### Crystals that contain magnesium: computed band gaps

The table lists band gaps for 8 crystals that contain magnesium, calculated at the LDA level with SIESTA 5.4.2. Structures used here come from an earlier relaxation with rVV10. The formula alone fixes the mean atomic mass, so this column is not a computed result.

| crystal | structure | band gap (eV) | mean atomic mass (u) |
|---|---|---|---|
| MgTiSnTe4 | R3m | 0.00 | 100.18 |
| Mg2FeBr5Cl | P3m1 | 0.00 | 59.94 |
| MgCd3Sn2O6 | P4mm | 0.00 | 57.91 |
| MgZnSn2O4 | P4/nmm | 1.29 | 48.89 |
| MgWGe2O5 | P3m1 | 0.00 | 48.16 |
| MgHfGe2O5 | P3m1 | 0.72 | 47.56 |
| MgSiGe2O5 | P3m1 | 0.30 | 30.85 |
| MgO | rock salt | 4.36 | 20.15 |

Where the band gap is larger, the mean atomic mass is mostly lower. Compare MgZnSn2O4 with MgSiGe2O5: the band gap is 1.29 eV against 0.30 eV, while the mean atomic mass is 48.89 u against 30.85 u, so the mean atomic mass of MgZnSn2O4 is higher despite its larger band gap.